The elastic constant C11, density and volume per atom of crystals of three elements

The calculations cover 8 crystals of three elements. They were run with PBE in CP2K 2026.2. The table collects the resulting elastic constant C11, density and volume per atom. Expect PBE to give slightly large volumes. The densities follow and come out slightly low.

| crystal | C11 (GPa) | density (g/cm³) | volume per atom (Å³) |
|---|---|---|---|
| TaNbN2 (P-6m2) | 610.5 | 11.52 | 10.9 |
| GaAlN2 (P-4m2) | 359.7 | 4.61 | 11.2 |
| ZrGeO4 (P-4m2) | 229.5 | 5.65 | 11.2 |
| ScPtSb (half-Heusler) | 171.4 | 9.14 | 21.9 |
| Al3SbAs2 (P3m1) | 111.5 | 3.80 | 25.7 |
| CaPbF4 (R-3m) | 98.4 | 5.52 | 16.2 |
| ZrWTe8 (P422) | 69.9 | 6.86 | 31.4 |
| Li2PtC2 (P-3m1) | 49.9 | 5.61 | 13.8 |

TaNbN2 has the highest elastic constant C11 here, 610.5 GPa. Li2PtC2 has the lowest, 49.9 GPa. Crystals with a larger volume per atom mostly have a lower elastic constant C11. This is a tendency, not a strict rule. Compare Al3SbAs2 with Li2PtC2. The volume per atom of Al3SbAs2 is larger, 25.7 Å³ against 13.8 Å³. But the elastic constant C11 of Al3SbAs2 is higher, 111.5 GPa against 49.9 GPa.